For 16 films with (100) faces that contain aluminium, I calculated mean nearest-neighbour distance and surface energy with PET-OMat-S in UPET, and the table collects them.

\begin{tabular}{lrrrr}
\hline
crystal & crystal structure & film & mean nearest-neighbour distance (Å) & surface energy (J/m²) \\
\hline
Al2GaIn2Sb5(100) & Imm2 & 9.1 Å & 2.723 & 0.4 \\
AlInBAs3(100) & Imm2 & 3.8 Å & 2.275 & 0.4 \\
Al3Cu2Ag(100) & C2 & 9.1 Å & 2.616 & 0.6 \\
AlIn2AsP2(100) & Imm2 & 8.3 Å & 2.451 & 0.6 \\
GaAlAs2(100) & C2 & 14.2 Å & 2.469 & 0.6 \\
Al2InAsP2(100) & Imm2 & 8.0 Å & 2.404 & 0.7 \\
Al3AsP2(100) & I-4m2 & 7.9 Å & 2.368 & 0.8 \\
TiAl4Cu(100) & P4/nmm & 6.0 Å & 2.521 & 1.1 \\
Al2Cu(100) & I4/mcm & 6.1 Å & 2.512 & 1.2 \\
AlNi2As(100) & Pmn2\_1 & 3.5 Å & 2.304 & 1.3 \\
Al4GaP5(100) & I-4 & 17.3 Å & 2.351 & 1.4 \\
TiAl4Mo(100) & P2/m & 6.1 Å & 2.684 & 1.5 \\
Al4CuRu(100) & I422 & 5.9 Å & 2.484 & 1.6 \\
Al2NiPt(100) & Pmn2\_1 & 8.3 Å & 2.492 & 1.6 \\
GaAlN2(100) & Pmn2\_1 & 4.7 Å & 1.850 & 2.0 \\
Cr2Al(100) & I4/mmm & 8.9 Å & 2.434 & 2.6 \\
\hline
\end{tabular}

In this table, surface energy and mean nearest-neighbour distance don't appear to be related in any clear way. If you take the 4 crystals that contain indium, their surface energy averages 0.5 J/m², while the rest come to 1.4 J/m².